Calculated values of band gaps for crystals that contain nitrogen

The band gaps shown in the table for 9 crystals that contain nitrogen are not measured but computed, using r2SCAN+rVV10 as implemented in VASP. The structures used here were not relaxed with the same method but had been relaxed beforehand with PBEsol. Unlike the other columns, the mean atomic mass is not computed from the calculations. It is fixed by the formula alone.

| crystal | structure | band gap (eV) | mean atomic mass (u) |
|---|---|---|---|
| GaAlN2 | P3m1 | 3.2 | 31.18 |
| Al4GaInN6 | Cm | 2.9 | 31.38 |
| LiMgN | P4_2/mmc | 2.7 | 15.08 |
| Si2Ge3SnN8 | Pm | 2.7 | 36.06 |
| Y3In2N5 | R-3m | 1.3 | 56.64 |
| Cs2Zr2Au2PN3 | Fmm2 | 0.9 | 91.52 |
| Hf2TiCN2 | P-3m1 | 0.0 | 74.15 |
| TiNbN2 | R3m | 0.0 | 42.20 |
| TaWMo2N4 | P3m1 | 0.0 | 76.59 |

A general trend links the two properties, in that a higher mean atomic mass usually comes with a smaller band gap. A counterexample is provided by Cs2Zr2Au2PN3, whose mean atomic mass of 91.52 u is higher than the 74.15 u of Hf2TiCN2, while its band gap (0.9 eV) is nevertheless larger than the 0.0 eV of Hf2TiCN2.